The following table contains calculated change in volume per atom and distance to the site's neighbours for 10 phosphorus-doped crystals. The calculations were done with PBEsol in VASP 6.6.1.

```
crystal     crystal structure                     defect  change in volume (%)  mean distance to neighbours (Å)
Sn3Te2Se                P-3m1  P-doped, cell of 24 atoms                 -1.72                             2.86
Pb4SeS3                  R-3m  P-doped, cell of 32 atoms                 -1.44                             2.90
MgZn4SeS4                 R3m  P-doped, cell of 30 atoms                  0.12                             2.35
YCuAs2                 P4/nmm  P-doped, cell of 32 atoms                 -0.56                             2.38
GeSn2Te2Se               P3m1  P-doped, cell of 24 atoms                 -2.88                             2.80
Ag2O                    Pn-3m  P-doped, cell of 24 atoms                  4.39                             2.27
Al2GaAs3                 Imm2  P-doped, cell of 30 atoms                 -0.80                             2.38
BaSr2Hf3O9             P4/mmm  P-doped, cell of 30 atoms                  4.32                             2.51
Si3Sn                     R3m  P-doped, cell of 28 atoms                 -0.29                             2.48
ZnS                       R3m  P-doped, cell of 30 atoms                  0.41                             2.30
```

Crystals with a larger change in volume per atom tend to have a smaller distance to the site's neighbours, although the trend is not without exceptions. The tendency does not hold for P-doped BaSr2Hf3O9 and P-doped YCuAs2. The change in volume per atom of P-doped BaSr2Hf3O9 is larger (4.32 %, against -0.56 % for P-doped YCuAs2). Its distance to the site's neighbours is larger (2.51 Å, against 2.38 Å). The smallest change in volume per atom in this set is that of P-doped GeSn2Te2Se (-2.88 %), and the largest is that of P-doped Ag2O (4.39 %). The mean change in volume per atom is -1.48 % among the 4 crystals that contain selenium and 1.24 % among the others.